## Germanium-doped crystals: distance to the site's neighbours and change in volume per atom

Set: 10 germanium-doped crystals. Quantities: distance to the site's neighbours and change in volume per atom. Source: PBEsol calculations in Quantum ESPRESSO.

| crystal | crystal structure | defect | mean distance to neighbours (Å) | change in volume (%) |
|---|---|---|---|---|
| GaIn2BiP2 | P3m1 | Ge-doped, cell of 24 atoms | 2.485 | -2.93 |
| SnSe | rock salt | Ge-doped, cell of 32 atoms | 2.900 | -0.65 |
| KInSn | half-Heusler | Ge-doped, cell of 24 atoms | 3.123 | -0.07 |
| GaIn5As5P | P3m1 | Ge-doped, cell of 36 atoms | 2.583 | -0.04 |
| ZrCuSi2 | P4/nmm | Ge-doped, cell of 32 atoms | 2.725 | 0.46 |
| NbSiAs | P4/nmm | Ge-doped, cell of 24 atoms | 2.582 | 0.58 |
| Si4SnC5 | P3m1 | Ge-doped, cell of 30 atoms | 1.996 | 0.91 |
| GaInCu2Se4 | I-4 | Ge-doped, cell of 32 atoms | 2.549 | 1.03 |
| CsAlO2 | I4_1/amd | Ge-doped, −1% biaxial strain in the (001) plane, cell of 32 atoms | 1.872 | 2.20 |
| AlGaB4N6 | Pm | Ge-doped, cell of 24 atoms | 1.871 | 6.43 |

A larger change in volume per atom usually goes with a smaller distance to the site's neighbours in this table. Ge-doped ZrCuSi2 goes against this. Its change in volume per atom is larger than that of Ge-doped GaIn2BiP2 (0.46 % against -2.93 %). Yet its distance to the site's neighbours is larger (2.725 Å against 2.485 Å). The distance to the site's neighbours spans from 1.871 Å for Ge-doped AlGaB4N6 to 3.123 Å for Ge-doped KInSn.